### Calculated values for crystals that contain zinc, band gap, formation energy and volume per atom

The following table gives calculated band gap, formation energy and volume per atom for 13 crystals that contain zinc. The calculations used rVV10 and were carried out in the unnamed code.

<table>
<tr><th>crystal</th><th>structure</th><th>band gap (eV)</th><th>formation energy (eV/atom)</th><th>volume per atom (Å³)</th></tr>
<tr><td>ZnSnTe2</td><td>P-6m2</td><td>0.3</td><td>-0.15</td><td>37.4</td></tr>
<tr><td>ZnPbTeSe</td><td>R3m</td><td>0.7</td><td>-0.29</td><td>33.1</td></tr>
<tr><td>ZnSnSe2</td><td>P-6m2</td><td>0.2</td><td>-0.38</td><td>31.2</td></tr>
<tr><td>TiZnTe4</td><td>P2/m</td><td>0.0</td><td>-0.31</td><td>29.4</td></tr>
<tr><td>ZnIn2P2Cl2</td><td>R3m</td><td>0.0</td><td>-0.42</td><td>26.5</td></tr>
<tr><td>ThZn2</td><td>P6/mmm</td><td>0.0</td><td>-0.30</td><td>22.0</td></tr>
<tr><td>ZnPbO2</td><td>Pmma</td><td>0.7</td><td>-1.18</td><td>18.3</td></tr>
<tr><td>ZnSnO2</td><td>P4mm</td><td>1.4</td><td>-1.26</td><td>17.4</td></tr>
<tr><td>ZnPbO2</td><td>P4mm</td><td>1.5</td><td>-1.17</td><td>16.6</td></tr>
<tr><td>ZnCd3Sn2O6</td><td>P4mm</td><td>0.0</td><td>-1.03</td><td>16.6</td></tr>
<tr><td>HfZnGe2O5</td><td>P3m1</td><td>0.2</td><td>-1.86</td><td>15.2</td></tr>
<tr><td>ZnGeO2</td><td>P4mm</td><td>1.5</td><td>-1.14</td><td>15.2</td></tr>
<tr><td>ZnGeO2</td><td>P2_1/m</td><td>1.0</td><td>-1.25</td><td>13.5</td></tr>
</table>

Of the crystals listed, ZnSnTe2 has the largest volume per atom (37.4 Å³) and ZnGeO2 (P2_1/m) has the smallest volume per atom (13.5 Å³). The table shows a positive tendency between volume per atom and formation energy. A larger volume per atom mostly comes with a higher formation energy.

A counterexample: ZnSnO2 (volume per atom 17.4 Å³, formation energy -1.26 eV/atom) and ZnGeO2 (P4mm) (volume per atom 15.2 Å³, formation energy -1.14 eV/atom). The volume per atom of ZnSnO2 is larger, yet its formation energy is lower. For the 3 crystals that contain tellurium, the mean volume per atom comes to 33.3 Å³. For all others it comes to 19.2 Å³. Whether all of these crystals can be made is not something these calculations show, and a few exist only on paper.